**Density and volume per atom in a set of crystals of space group Cm**

Calculations with SevenNet-l3i5+D3(BJ), performed in SevenNet 0.13.0, provide the density and volume per atom of the 8 crystals of space group Cm tabulated below.

```json
[
  {"crystal": "WMo2S6", "density (g/cm³)": 6.066, "volume per atom (Å³)": 17.28},
  {"crystal": "AlGa2In3Se4S2", "density (g/cm³)": 4.746, "volume per atom (Å³)": 25.98},
  {"crystal": "ZrHfSe2S2", "density (g/cm³)": 5.863, "volume per atom (Å³)": 23.21},
  {"crystal": "Ga3InO6", "density (g/cm³)": 5.980, "volume per atom (Å³)": 11.66},
  {"crystal": "Ta2O5", "density (g/cm³)": 8.077, "volume per atom (Å³)": 12.98},
  {"crystal": "La4Lu2ScAlO12", "density (g/cm³)": 6.891, "volume per atom (Å³)": 14.09},
  {"crystal": "Ga4Se3S", "density (g/cm³)": 4.783, "volume per atom (Å³)": 23.77},
  {"crystal": "Al4SbAs3", "density (g/cm³)": 3.838, "volume per atom (Å³)": 24.58}
]
```

The data suggest an inverse link between density and volume per atom, in the sense that a smaller volume per atom is mostly found together with a higher density. Against this tendency, La4Lu2ScAlO12 has a higher density than Ga3InO6 (6.891 g/cm³ and 5.980 g/cm³) but a larger volume per atom (14.09 Å³ and 11.66 Å³). The comparison between La4Lu2ScAlO12 and Ga3InO6 shows that volume per atom alone does not determine density. The atoms of La4Lu2ScAlO12 are heavier on average, at 58.5 u as opposed to 42.0 u, and this is why La4Lu2ScAlO12 is the denser crystal despite its larger volume per atom. Of all crystals listed, Ta2O5 shows the highest density (8.077 g/cm³). At the other end of the range stands Al4SbAs3, with 3.838 g/cm³. Averaged over the 3 crystals that contain oxygen, the density is 6.983 g/cm³. The average for the other crystals is 5.059 g/cm³.